## Calculated minimum direct gaps of crystals that contain boron

For 9 crystals that contain boron, the minimum direct gaps were calculated with vdW-DF-cx. The program used was SIESTA 5.4.2. The table below shows the results. The structures used here are not relaxed with the same method. They were relaxed earlier with rev-vdW-DF2. The mean atomic mass follows from the chemical formula alone, so it is not a calculated result.

```
crystal    structure  mean atomic mass (u)  minimum direct gap (eV)
Al3B5N8         Pmm2                    15                      3.0
In3B5N8         Pmm2                    32                      0.4
B8SbN7          Fmm2                    19                      1.4
GaB3As2N2       Pmm2                    35                      0.5
B8AsN7          Fmm2                    16                      2.1
AlBN2           C2/m                    16                      3.1
GaB3P2N2        Pmm2                    24                      0.6
ScB3N4            Pm                    17                      0.9
Sc3B5N8         Pmm2                    19                      0.5
```

Among these crystals, the minimum direct gap ranges from 0.4 eV for In3B5N8 to 3.1 eV for AlBN2. As a rule of thumb for this table, the higher the mean atomic mass, the smaller the minimum direct gap. Not every pair of crystals follows it. Compare GaB3P2N2 and Sc3B5N8. GaB3P2N2 has the higher mean atomic mass, 24 u against 19 u. Its minimum direct gap, however, is larger: 0.6 eV against 0.5 eV.